Below are 9 films with (110) faces with their band gap, electron affinity and ionisation energy, as calculated using GPAW 26.7.0 with HSE06@PBE. All geometries come from an earlier relaxation with PBE.

```
crystal        crystal structure                     film  band gap (eV)  electron affinity (eV)  ionisation energy (eV)
CaSO4(110)                 F-43m                    9.1 Å           5.76                    2.22                     8.0
CsTlBrCl(110)               P4mm                    6.9 Å           4.46                    1.38                     5.8
CsI(110)               rock salt                   16.7 Å           4.33                    1.49                     5.8
Li5I3Br2(110)                  –  11 Å, Br at the surface           4.11                    1.80                     5.9
NaS2(110)                  I-42d                    3.4 Å           3.44                    2.51                     6.0
In2Se3(110)                 Imm2                    3.9 Å           2.52                    3.85                     6.4
SiGe(110)            zinc blende         11.9 Å, H-capped           1.60                    3.23                     4.8
Ba3ZnP2S(110)             P4/mmm                   16.5 Å           1.04                    2.77                     3.8
CaMgGe(110)         half-Heusler                    4.8 Å           0.94                    2.52                     3.5
```

Electron affinity ranges from 1.38 eV for CsTlBrCl(110) up to 3.85 eV for In2Se3(110). By and large, band gap decreases as electron affinity increases across these crystals. Against the tendency, In2Se3(110) shows a larger electron affinity than CaMgGe(110) (3.85 eV vs. 2.52 eV), while its band gap is larger (2.52 eV vs. 0.94 eV). Close in electron affinity (2.51 eV vs. 2.52 eV), NaS2(110) and CaMgGe(110) still differ clearly in band gap: 3.44 eV against 0.94 eV.